Calculated volume per atom and density are tabulated for 9 crystals that contain copper. Calculations were done with vdW-DF-cx in SIESTA. The mean atomic mass is given by the chemical formula alone and was not calculated.

```
crystal             structure  volume per atom (Å³)  density (g/cm³)  mean atomic mass (u)
GaCuIBr3                   Cm                 26.83              5.2                  83.3
CuAsBr4                  C2/m                 26.01              4.9                  76.3
AlTlCu2SeS3                P1                 21.37              5.2                  66.7
BaCu2S2                I4/mmm                 18.81              5.8                  65.7
La2CuO4                I4/mmm                 13.31              7.2                  57.9
LiCu                     R-3m                 12.37              4.7                  35.2
Cu3Pd              Cu3Au type                 12.29             10.0                  74.3
LaCuO3       cubic perovskite                 11.35              7.3                  50.1
MgCuO2                 P4/mmm                 10.20              4.9                  30.0
```

A tendency is seen: as the mean atomic mass rises, the volume per atom mostly rises with it. The trend is not followed by Cu3Pd and BaCu2S2. The mean atomic mass of Cu3Pd is higher (74.3 u, against 65.7 u for BaCu2S2), while the volume per atom of Cu3Pd, at 12.29 Å³, is smaller than the 18.81 Å³ of BaCu2S2. A mean volume per atom of 11.62 Å³ is found for the 3 crystals that contain oxygen, against 19.61 Å³ for the rest.